### Gap between filled and empty levels and maximum atomic spin moment of bismuth-doped crystals

For 9 bismuth-doped crystals the calculated gap between filled and empty levels and maximum atomic spin moment are given below. The calculations used r2SCAN and were run in VASP. Before these calculations, all structures were relaxed with PBE.

| crystal | crystal structure | defect | gap between filled and empty levels (eV) | max. spin moment of an atom (μB) |
|---|---|---|---|---|
| PbIF | – | Bi-doped, sheet, cell of 24 atoms | 1.29 | 0.6 |
| GeO2 | P4_12_12 | Bi-doped, cell of 24 atoms | 0.79 | 0.3 |
| ZrHfO4 | P-4m2 | Bi-doped, cell of 24 atoms | 0.41 | 0.2 |
| ZrHfGe2O8 | I-4 | Bi-doped, cell of 24 atoms | 0.17 | 0.2 |
| Zr2BrN2Cl | – | Bi-doped, sheet, cell of 24 atoms | 0.12 | 0.1 |
| Zr2SiGeO8 | I-4 | Bi-doped, cell of 24 atoms | 0.00 | 0.1 |
| Cd5HgTe4Se2 | P3m1 | Bi-doped, cell of 36 atoms | 0.00 | 0.3 |
| KMgF3 | cubic perovskite | Bi-doped, cell of 35 atoms | 0.00 | 0.5 |
| MgTe | zinc blende | Bi-doped, cell of 32 atoms | 0.00 | 0.4 |

There is no clear link between maximum atomic spin moment and gap between filled and empty levels in this set. For the 4 entries that contain zirconium, the mean maximum atomic spin moment is 0.2 μB. The remaining entries give 0.4 μB.